This table holds calculated change in volume per atom and distance to the site's neighbours for 12 point defects in crystals that contain tellurium. The method was PBE, run in Quantum ESPRESSO 7.5.

| crystal | crystal structure | defect | change in volume (%) | mean distance to neighbours (Å) |
|---|---|---|---|---|
| CrTeC | Pmn2_1 | 12.5% N | 0.14 | 2.0934 |
| Ca3TeC | Pm-3m | 25% As | −2.22 | 3.4604 |
| Cd4Te3Se | P3m1 | 8.33% Sb | −0.26 | 2.7998 |
| AlCuTe2 | I-42d | Hg-doped, cell of 32 atoms | 1.14 | 2.8326 |
| Cd3Hg2Te5 | R3m | 16.7% Ga | −0.36 | 2.7667 |
| Zn2CdTe3 | P3m1 | 16.7% As | −4.30 | 2.5846 |
| Zn4CdTeS4 | R3m | 25% Ga | 4.02 | 2.4295 |
| Zn5Cd2Te6S | R3m | 20% Ga | 1.81 | 2.6468 |
| Pb3TeSe2 | C2/m | Bi-doped, cell of 30 atoms | 0.79 | 3.2112 |
| HgZnTe2 | P3m1 | 25% Ga | 2.41 | 2.8308 |
| GeSn2Te2Se | Cm | 25% I | 1.07 | 3.2431 |
| ScTe | NiAs type | 25% S, +1% biaxial strain in the (0001) plane | −3.97 | 2.7797 |

No clear trend links the distance to the site's neighbours to the change in volume per atom in these crystals. The change in volume per atom is largest for Zn4CdTeS4 with 25% Ga and smallest for Zn2CdTe3 with 16.7% As. The values are 4.02 % and −4.30 %.